The following table contains the volume per atom, density and formation energy of 8 crystals that contain tellurium. None of the values are measured. They were obtained from calculations with LDA in VASP.

| crystal | volume per atom (Å³) | density (g/cm³) | formation energy (eV/atom) |
|---|---|---|---|
| B2TeC (I-42d) | 11.15 | 6.00 | 0.457 |
| SiGeSn2Te8 (P-42m) | 30.70 | 6.13 | 0.068 |
| Hg4Te3Se (P-43m) | 32.22 | 8.14 | -0.145 |
| GeSnTe2 (Imma) | 27.98 | 6.63 | -0.171 |
| GaIn3Te4 (I422) | 28.57 | 6.72 | -0.199 |
| Zn3CdTe2Se2 (P3m1) | 25.73 | 5.82 | -0.445 |
| Mg2Hg2Te2SeS (Pmm2) | 28.73 | 5.90 | -0.610 |
| SmTe (rock salt) | 30.80 | 7.49 | -1.685 |

Crystals with a higher density tend to have a larger volume per atom as well, although the relation is not strict. The comparison of GeSnTe2 with Mg2Hg2Te2SeS runs against this pattern. Although GeSnTe2 has a higher density (6.63 g/cm³ versus 5.90 g/cm³), its volume per atom of 27.98 Å³ is smaller than that of Mg2Hg2Te2SeS (28.73 Å³). The same kind of departure appears when GaIn3Te4 is compared with SiGeSn2Te8. At 6.72 g/cm³, the density of GaIn3Te4 is higher than that of SiGeSn2Te8, which is 6.13 g/cm³, but the volume per atom of GaIn3Te4, at 28.57 Å³, is smaller than the value of 30.70 Å³ for SiGeSn2Te8. The relation used here is simple: density equals mean atomic mass over volume per atom. A factor of 1.6605 converts the value from u per Å³ to g/cm³. The values of density span the interval between Zn3CdTe2Se2, at 5.82 g/cm³, and Hg4Te3Se, at 8.14 g/cm³. Volumes calculated with LDA tend to be slightly smaller than measured values, which makes the resulting densities slightly too high.